# Formation energy and maximum atomic spin moment, crystals that contain copper

Below are formation energy and maximum atomic spin moment of 12 crystals that contain copper. All values were calculated with PBE+U in VASP.

```
crystal	structure	formation energy (eV/atom)	max. spin moment of an atom (μB)
EuNi4Cu5Sn4	I4/mcm	-0.15	6.73
Gd3InCu8	P6_3/mmc	-0.17	7.03
Eu3Ga7Cu4	C2/m	-0.32	6.73
EuCu2Sb2	P4/nmm	-0.44	6.73
V2MnCu2O8	P-1	-1.84	4.51
CoNiCuF6	P4_2nm	-2.16	2.78
TiMnCuO4	Imma	-2.30	4.08
Mg2V2CuO8	P2_1/c	-2.40	0.57
TiVCuO4	C2/m	-2.49	1.88
LiV2Cu3F12	Cmmm	-2.52	1.88
LiMnCuF6	P4_2nm	-2.55	3.92
LiCrCuF6	P4_2nm	-2.67	2.90
```

Formation energy tends to be higher where maximum atomic spin moment is larger. Compare LiCrCuF6 and Mg2V2CuO8. LiCrCuF6 has a larger maximum atomic spin moment (2.90 μB vs 0.57 μB), but its formation energy is lower: -2.67 eV/atom vs -2.40 eV/atom. Likewise, LiMnCuF6 has a larger maximum atomic spin moment than CoNiCuF6 (3.92 μB vs. 2.78 μB) but a lower formation energy (-2.55 eV/atom vs. -2.16 eV/atom). The 3 crystals that contain europium have a mean formation energy of -0.30 eV/atom, the rest -2.12 eV/atom.